In this round I calculated maximum atomic spin moment and gap between filled and empty levels for 15 nitrogen-doped crystals using SIESTA 5.4.2 with LDA, and I list the values here. For the structures I used geometries previously relaxed with PBEsol.

```
crystal      crystal structure                                                             defect  max. spin moment of an atom (μB)  gap between filled and empty levels (eV)
Pt3Se5S                      –                                   N-doped, sheet, cell of 36 atoms                              0.68                                     0.644
SnO2                    rutile   N-doped, +2% biaxial strain in the (001) plane, cell of 24 atoms                              0.85                                     0.562
LiTaO3                    Cmcm                                          N-doped, cell of 30 atoms                              0.74                                     0.469
Ta3NbO10                  Amm2                                          N-doped, cell of 28 atoms                              0.61                                     0.449
GeO2                      Pnnm   N-doped, −1% biaxial strain in the (100) plane, cell of 24 atoms                              0.68                                     0.393
ZrO2                  P4_2/mnm                                          N-doped, cell of 24 atoms                              0.64                                     0.393
Ba3Sr3P4O16               C2/m                                          N-doped, cell of 26 atoms                              0.63                                     0.123
Cs2O                      Pnnm                                          N-doped, cell of 24 atoms                              0.84                                     0.015
K2TaSbO6                 Fm-3m                                          N-doped, cell of 40 atoms                              0.56                                     0.000
BaZrO3                  I4/mcm                                          N-doped, cell of 30 atoms                              0.63                                     0.000
ScZnInO4                   R3m                                          N-doped, cell of 28 atoms                              0.59                                     0.000
Mg2ZnO3                  P-3m1  N-doped, +3% biaxial strain in the (0001) plane, cell of 24 atoms                              0.53                                     0.000
Mg3ZnO4                   Pmm2                                          N-doped, cell of 32 atoms                              0.44                                     0.000
BaSnO3                  I4/mcm                                          N-doped, cell of 30 atoms                              0.66                                     0.000
Ba2ZrSnO6               P4/mmm                                          N-doped, cell of 40 atoms                              0.60                                     0.000
```

I find the largest maximum atomic spin moment for N-doped SnO2, at 0.85 μB, and the smallest maximum atomic spin moment for N-doped Mg3ZnO4, at 0.44 μB. I see a general tendency for a larger maximum atomic spin moment to go with a larger gap between filled and empty levels. The trend does not hold for N-doped Cs2O and N-doped Ta3NbO10. Although the maximum atomic spin moment of N-doped Cs2O is larger (0.84 μB compared with 0.61 μB), its gap between filled and empty levels of 0.015 eV is smaller than the 0.449 eV of N-doped Ta3NbO10. I also found N-doped BaSnO3 and N-doped Ba3Sr3P4O16 to go against the trend. The maximum atomic spin moment of N-doped BaSnO3 is larger, at 0.66 μB compared with 0.63 μB for N-doped Ba3Sr3P4O16, but its gap between filled and empty levels is smaller, at 0.000 eV against 0.123 eV. Averaged over the 3 crystals that contain zinc, the maximum atomic spin moment is 0.52 μB. For the rest it is 0.68 μB.